**Band gaps for a set of crystals of space group Cm**

For 9 crystals of space group Cm, the band gaps were calculated with PBE, using PySCF. The values are collected below. These values rest on structures relaxed earlier with r2SCAN. Unlike the other columns, the mean atomic mass comes from the formula, not from the calculations. Band gaps calculated with PBE are usually smaller than measured ones.

```
crystal	mean atomic mass (u)	band gap (eV)
W3Si4Ge2	90	0.000
GeSnPb3	163	0.000
Si3Sn6Pb	100	0.000
SnPb2Te2S	137	0.381
SnPb2Te2Se	145	0.416
BiSbTe2Se	133	0.423
Sn2Pb4Te4SeS	141	0.430
Bi2Sb2Te4SeS	128	0.465
BiSbTe2S	124	0.516
```

The mean band gap is 0.439 eV for the 6 crystals that contain tellurium and 0.000 eV for those that do not. In this table the mean atomic mass and the band gap show no clear relation.